## Lattice parameter a and minimum optical phonon frequency for a set of crystals of space group F-43m

For 11 crystals of space group F-43m, the lattice parameter a and minimum optical phonon frequency given here were calculated with GFN1-xTB, using tblite 0.8.0.

| crystal | a (Å) | min. optical phonon at Γ (cm⁻¹) |
|---|---|---|
| TiSi5N8 | 7.98 | 226 |
| ZrSi5N8 | 8.14 | 176 |
| Si5SnN8 | 8.09 | 169 |
| Si5PbN8 | 8.22 | 163 |
| HfSi5N8 | 8.15 | 148 |
| Ga4CdSnO8 | 8.80 | 69 |
| LiZr4CuS8 | 10.43 | 66 |
| Al2AsP | 11.11 | 59 |
| In2AsP | 12.04 | 18 |
| Ge7Sn8C | 11.84 | -26 |
| GaW4Se8 | 10.12 | -45 |

Crystals with a larger lattice parameter a tend, on the whole, to have a lower minimum optical phonon frequency. An exception is Al2AsP compared with GaW4Se8: its lattice parameter a is larger, 11.11 Å against 10.12 Å, yet its minimum optical phonon frequency, 59 cm⁻¹, is higher than the -45 cm⁻¹ of GaW4Se8. Of the crystals listed, 5 contain silicon. Their minimum optical phonon frequency averages 176 cm⁻¹, while the remaining crystals average 24 cm⁻¹. At the upper end of the minimum optical phonon frequency values stands TiSi5N8, with 226 cm⁻¹. At the lower end stands GaW4Se8, with -45 cm⁻¹. An imaginary phonon frequency is shown in the table as a negative value. Such a frequency indicates that the structure does not represent a stable form.